# Table of band gaps: crystals that contain aluminium

The table collects calculated band gaps for 10 crystals that contain aluminium. The method was PBE+D3(BJ), and the program Quantum ESPRESSO 7.5. The geometries were not relaxed with the method used here but beforehand with PBE. The mean atomic mass needs no calculation of this kind, since it follows from the formula alone. With PBE+D3(BJ), calculated band gaps usually come out smaller than measured ones.

<table>
<tr><th>crystal</th><th>structure</th><th>mean atomic mass (u)</th><th>band gap (eV)</th></tr>
<tr><td>Al3BAs4</td><td>P-43m</td><td>49</td><td>0.5</td></tr>
<tr><td>Al2O3</td><td>R-3</td><td>20</td><td>5.7</td></tr>
<tr><td>AlInO3</td><td>Imma</td><td>38</td><td>1.7</td></tr>
<tr><td>Al5Hg</td><td>P2/m</td><td>56</td><td>0.0</td></tr>
<tr><td>MgAl</td><td>R-3m</td><td>26</td><td>0.0</td></tr>
<tr><td>Al5Cd</td><td>P2/m</td><td>41</td><td>0.0</td></tr>
<tr><td>Al6C3N2</td><td>R-3m</td><td>21</td><td>0.0</td></tr>
<tr><td>AlB2N3</td><td>Cm</td><td>15</td><td>1.1</td></tr>
<tr><td>Al2InP3</td><td>Pmm2</td><td>44</td><td>1.5</td></tr>
<tr><td>LuAlO3</td><td>Cm</td><td>50</td><td>3.7</td></tr>
</table>

Among the crystals listed, 3 contain oxygen. Their band gap averages 3.7 eV, compared with 0.4 eV for the others. The mean atomic mass and the band gap of these crystals do not appear to be related in any clear way.